The following table contains calculated values of the band gaps for 12 crystals of three elements. The calculations were carried out in GPAW with LDA+U. Relaxation of the crystal structures had been carried out with r2SCAN in advance. The values of the mean atomic mass follow directly from the chemical formula and are not calculated results.

| crystal | structure | mean atomic mass (u) | band gap (eV) |
|---|---|---|---|
| GaBO3 | R-3c | 26 | 4.10 |
| Cu2PbO3 | Cmmm | 64 | 0.00 |
| NbCrO4 | I-4m2 | 35 | 1.39 |
| ScVO4 | I4_1/amd | 27 | 2.78 |
| RuBiO3 | R3m | 72 | 0.00 |
| BiVO4 | I4_1/amd | 54 | 2.81 |
| LiAlO2 | P3m1 | 16 | 2.13 |
| KCdF3 | cubic perovskite | 42 | 2.73 |
| TiBiO3 | R3m | 61 | 0.00 |
| NaNiO2 | C2/m | 28 | 0.49 |
| AlAgO2 | P3m1 | 42 | 0.00 |
| Pd2PbO3 | Cmmm | 78 | 0.00 |

A higher mean atomic mass tends to go with a smaller band gap in this table. This does not hold for BiVO4 and NaNiO2. The mean atomic mass of BiVO4 is higher (54 u against 28 u), but its band gap is larger (2.81 eV against 0.49 eV). A further exception is given by ScVO4 and LiAlO2. The higher mean atomic mass is found for ScVO4 (27 u against 16 u), yet its band gap (2.78 eV) is larger than that of LiAlO2 (2.13 eV).